### Crystals that contain boron: calculated volume per atom and density of states near the Fermi level

We report the volume per atom and density of states near the Fermi level of 11 crystals that contain boron. Every value results from a calculation with PBE in CP2K 2026.2.

| crystal | volume per atom (Å³) | DOS within 0.2 eV of the Fermi level (states/eV per atom) |
|---|---|---|
| Ir2B (antifluorite) | 12.59 | 0.995 |
| Sc3TlB (Pm-3m) | 20.65 | 0.886 |
| ScRh3B (Pm-3m) | 14.07 | 0.676 |
| TaBC2 (P3m1) | 10.37 | 0.448 |
| CoPdB2 (Pmn2_1) | 9.25 | 0.441 |
| AlGaB2As4 (Pmm2) | 19.18 | 0.317 |
| PdW2B2 (Immm) | 11.47 | 0.316 |
| AuBSe2 (P3m1) | 21.27 | 0.271 |
| Cd3Si3B2C2 (P-6m2) | 14.87 | 0.250 |
| AlB3As2P2 (R3m) | 14.76 | 0.154 |
| FeMoB8 (C2/m) | 7.97 | 0.100 |

In this set, the density of states near the Fermi level does not follow the volume per atom in any evident way. Of all entries, AuBSe2 shows the largest volume per atom, at 21.27 Å³, while FeMoB8 shows the smallest volume per atom, at 7.97 Å³.